Results for crystals of space group P4/mmm that contain cobalt: density of states near the Fermi level and net spin moment per atom

For 9 crystals of space group P4/mmm that contain cobalt, the table gives the density of states near the Fermi level and net spin moment per atom. These are calculated values, obtained with LDA in GPAW 26.7.0. Before these calculations, all structures had been relaxed with PBEsol.

| crystal | DOS within 0.2 eV of the Fermi level (states/eV per atom) | net moment per atom (μB) |
|---|---|---|
| Ga2FeCo | 0.755 | 0.1 |
| Y2CoAg | 0.894 | 0.1 |
| Ca2CoAg | 0.971 | 0.1 |
| AlFe2Co | 0.989 | 1.3 |
| TiCo2Ni | 1.138 | 0.3 |
| Co5Pd | 1.146 | 1.4 |
| FeCo7 | 1.258 | 1.6 |
| MnCo2Ni | 1.520 | 0.8 |
| Co2NiRu | 1.537 | 0.7 |

- A similar density of states near the Fermi level does not mean a similar net spin moment per atom. For TiCo2Ni and Co5Pd the density of states near the Fermi level is 1.138 states/eV per atom and 1.146 states/eV per atom, but the net spin moment per atom is 0.3 μB and 1.4 μB.
- There is a tendency for the density of states near the Fermi level and the net spin moment per atom to rise together, so a higher density of states near the Fermi level usually comes with a larger net spin moment per atom.
- The trend does not hold for Co2NiRu and Co5Pd. With 1.537 states/eV per atom against 1.146 states/eV per atom, Co2NiRu has the higher density of states near the Fermi level, and still its net spin moment per atom, at 0.7 μB, is smaller than that of Co5Pd, at 1.4 μB.